### Table of volume per atom and band gap for crystals that contain oxygen

The table below lists the volume per atom and band gap of 7 crystals that contain oxygen, calculated with PBE+D3 in SIESTA. The column with the mean atomic mass was not calculated in the simulations but taken from the formula of each crystal.

```
crystal            mean atomic mass (u)  volume per atom (Å³)  band gap (eV)
Li4Se6CO (P31m)                      44                 18.40          0.000
MgZn2CdO4 (P4mm)                     41                 10.91          0.365
Ba3Sr2CdO6 (Pmmm)                    66                 18.73          0.873
ZnO (zinc blende)                    41                 12.15          0.885
LiInO2 (I4_1/amd)                    38                 11.23          1.856
Ca2SnO4 (Pbam)                       38                 13.37          2.587
AlGaO3 (R3c)                         29                  9.32          3.569
```

With 3.569 eV, the band gap of AlGaO3 is the largest in this table. The band gap of Li4Se6CO, 0.000 eV, is the smallest. In most cases, the crystals whose band gap is larger are those whose mean atomic mass is lower. Not every pair fits. Take Ba3Sr2CdO6 (band gap 0.873 eV, mean atomic mass 66 u) and Li4Se6CO (band gap 0.000 eV, mean atomic mass 44 u): Ba3Sr2CdO6 has the larger band gap, yet its mean atomic mass is higher. A close band gap does not mean a close mean atomic mass. For Ba3Sr2CdO6, the band gap is 0.873 eV and the mean atomic mass 66 u, for ZnO the band gap is 0.885 eV and the mean atomic mass 41 u.